The values in the table were not taken from experiment but calculated with MS2 in GPAW: they gave the band gaps of 7 crystals of space group P-4m2. The calculations started from structures that had been relaxed with PBEsol. We obtained the mean atomic mass from the formula of each crystal, not from the calculations.

```
crystal     band gap (eV)  mean atomic mass (u)
Ga3InSb2P6           0.00                 62.78
Hg2SeS               0.00                128.05
Cd2SeS               1.13                 83.96
HfGeO4               1.34                 52.52
Zn2SeS               2.01                 60.45
YNbO4                2.04                 40.97
MgZnSe2              2.34                 61.91
```

The series Zn2SeS 2.01 eV, Cd2SeS 1.13 eV, Hg2SeS 0.00 eV replaced a single element by the next one down its group, and each replacement lowered the band gap. On the whole, the mean atomic mass was lower where the band gap was larger. For MgZnSe2 compared with HfGeO4, the tendency was reversed. The band gap was 2.34 eV against 1.34 eV, while the mean atomic mass was 61.91 u against 52.52 u, so MgZnSe2 had the larger band gap and still the higher mean atomic mass.